The table below covers 13 crystals of space group Fm-3m. The elastic constant C11, bulk modulus and effective electron mass in it were calculated with PBEsol, using VASP.

```json
[
  {"crystal": "Cs2InAgCl6", "C11 (GPa)": 50.5, "bulk modulus (GPa)": 32.6, "electron mass (mₑ)": 0.3},
  {"crystal": "NbVAg2O6", "C11 (GPa)": 345.2, "bulk modulus (GPa)": 212.7, "electron mass (mₑ)": 0.3},
  {"crystal": "Cs2AgAsCl6", "C11 (GPa)": 53.2, "bulk modulus (GPa)": 33.5, "electron mass (mₑ)": 0.3},
  {"crystal": "Cs2PbCl6", "C11 (GPa)": 16.7, "bulk modulus (GPa)": 11.0, "electron mass (mₑ)": 0.5},
  {"crystal": "Ba2TiSnO6", "C11 (GPa)": 293.0, "bulk modulus (GPa)": 164.1, "electron mass (mₑ)": 0.5},
  {"crystal": "Cs2SnCl6", "C11 (GPa)": 17.3, "bulk modulus (GPa)": 11.1, "electron mass (mₑ)": 0.6},
  {"crystal": "K2SiF6", "C11 (GPa)": 36.2, "bulk modulus (GPa)": 22.8, "electron mass (mₑ)": 0.6},
  {"crystal": "Cs2GeCl6", "C11 (GPa)": 18.0, "bulk modulus (GPa)": 11.6, "electron mass (mₑ)": 0.6},
  {"crystal": "Cs2GeF6", "C11 (GPa)": 26.6, "bulk modulus (GPa)": 17.9, "electron mass (mₑ)": 0.6},
  {"crystal": "LuScAl2O6", "C11 (GPa)": 424.5, "bulk modulus (GPa)": 220.5, "electron mass (mₑ)": 0.6},
  {"crystal": "NaPF6", "C11 (GPa)": 51.5, "bulk modulus (GPa)": 21.1, "electron mass (mₑ)": 0.7},
  {"crystal": "Cs2PtF6", "C11 (GPa)": 27.1, "bulk modulus (GPa)": 17.1, "electron mass (mₑ)": 2.6},
  {"crystal": "Cs2PdF6", "C11 (GPa)": 26.8, "bulk modulus (GPa)": 17.3, "electron mass (mₑ)": 3.1}
]
```

The elastic constant C11 spans from 16.7 GPa for Cs2PbCl6 up to 424.5 GPa for LuScAl2O6. Now compare elastic constant C11 with bulk modulus: crystals with a higher elastic constant C11 mostly have a higher bulk modulus too. Against the trend, Cs2PtF6 has a higher elastic constant C11 than Cs2GeF6, 27.1 GPa against 26.6 GPa, and a bulk modulus that is lower, 17.1 GPa against 17.9 GPa. Averaged over the 3 crystals that contain oxygen, the elastic constant C11 is 354.2 GPa, while the others come to 32.4 GPa. These calculations do not settle whether the crystals can be made. Some of them have only ever existed on paper.